## Calculated ionisation energy, band gap and electron affinity of films with (110) faces

For 11 films with (110) faces, ionisation energy, band gap and electron affinity were calculated with GPAW 26.7.0 at the PBE level, and the results are collected below. The crystal structures used here had been relaxed beforehand with PBEsol.

| crystal | crystal structure | film | ionisation energy (eV) | band gap (eV) | electron affinity (eV) |
|---|---|---|---|---|---|
| NaBr(110) | rock salt | 12.5 Å | 6.0 | 3.7 | 2.268 |
| HfTiO4(110) | Pmc2_1 | 3.6 Å | 7.3 | 3.7 | 3.604 |
| AlSb(110) | zinc blende | 10.9 Å | 4.8 | 0.5 | 4.340 |
| TiC(110) | zinc blende | 10.0 Å | 3.6 | 0.3 | 3.332 |
| BeTe(110) | zinc blende | 13.9 Å | 5.2 | 1.5 | 3.708 |
| AlP(110) | zinc blende | 11.6 Å | 5.6 | 1.3 | 4.367 |
| GaN(110) | zinc blende | 9.5 Å | 5.8 | 1.7 | 4.121 |
| CdS(110) | zinc blende | 6.2 Å | 5.8 | 1.8 | 4.068 |
| Ta2O5(110) | Cmmm | 11.1 Å | 6.5 | 2.4 | 4.066 |
| AlCuTe2(110) | I-42d | 6.4 Å | 4.9 | 0.2 | 4.667 |
| SiSn(110) | zinc blende | 12.7 Å, H-capped | 4.5 | 1.0 | 3.524 |

As a rule, a larger band gap goes along with a higher ionisation energy in this table. For SiSn(110) and AlCuTe2(110), things go the other way: SiSn(110) leads in band gap with 1.0 eV against 0.2 eV, but its ionisation energy is lower, at 4.5 eV compared with 4.9 eV. On average, the band gap comes to 0.7 eV for the 3 crystals that contain aluminium, against 2.0 eV for the rest.